## Band gaps of crystals that contain magnesium

Using GPAW with HSE06@PBE, we calculated the band gaps of 7 crystals that contain magnesium. The table summarises these values. Before these calculations, the structures were relaxed with a different method, PBE. Unlike the other columns, the mean atomic mass needs no calculation of the crystal. The formula fixes it.

```
crystal                    band gap (eV)  mean atomic mass (u)
NaMgF3 (cubic perovskite)          8.117                  20.9
Mg2ZnCdO4 (Pm)                     2.674                  36.3
SrMgZnN2 (P2/c)                    2.192                  41.1
MgZnCd2O4 (P3m1)                   1.767                  47.3
MgZrSeC (P3m1)                     1.741                  51.6
Mg4Te2SeS (P4/mmm)                 1.551                  57.9
Mg3Zn5Te8 (Cm)                     2.161                  88.8
```

- The largest band gap in the table belongs to NaMgF3 (8.117 eV). The smallest band gap belongs to Mg4Te2SeS (1.551 eV).
- Crystals with a larger band gap mostly have a lower mean atomic mass, although this is a tendency rather than a strict rule.
- An exception appears with Mg3Zn5Te8 and MgZrSeC. The mean atomic mass of Mg3Zn5Te8 is higher (88.8 u, against 51.6 u for MgZrSeC), even though Mg3Zn5Te8 has the larger band gap (2.161 eV, against 1.741 eV).
- SrMgZnN2 and Mg3Zn5Te8 have nearly the same band gap (2.192 eV and 2.161 eV), yet their values of mean atomic mass differ clearly: 41.1 u against 88.8 u.